I ran LDA calculations in GPAW for 11 crystals of four elements, and the table gives their formation energy and density of states near the Fermi level. The mean atomic mass column is derived from the formulas, not from the calculations.

| crystal | structure | formation energy (eV/atom) | DOS within 0.2 eV of the Fermi level (states/eV per atom) | mean atomic mass (u) |
|---|---|---|---|---|
| ZrNbSiGe | Pmm2 | -0.50 | 0.5 | 71 |
| ZrHf2TiN4 | Cm | -2.14 | 0.4 | 69 |
| CaScGeH | P-6m2 | -0.64 | 0.1 | 40 |
| Zn2SnTeSe2 | I4/mmm | -0.22 | 0.3 | 89 |
| Nb3AlRhMo3 | Pmm2 | -0.19 | 1.2 | 87 |
| LiAlPCl | R3m | -0.33 | 0.4 | 25 |
| Ba2SbPS6 | Fm-3m | -1.02 | 0.5 | 62 |
| SrCaNb2O6 | P4/mmm | -3.20 | 0.2 | 41 |
| LiCdAu2Rh4 | Pmmm | 0.15 | 1.5 | 116 |
| FeNi4PdPt2 | Pmmm | -0.08 | 1.2 | 98 |
| Ti4CdSnC2 | P-6m2 | -0.73 | 0.4 | 56 |

The mean atomic mass and the formation energy tend to move together in this set: crystals with a higher mean atomic mass usually have a higher formation energy. ZrHf2TiN4 does not follow this: its mean atomic mass is higher than that of LiAlPCl (69 u against 25 u), yet its formation energy is lower (-2.14 eV/atom against -0.33 eV/atom).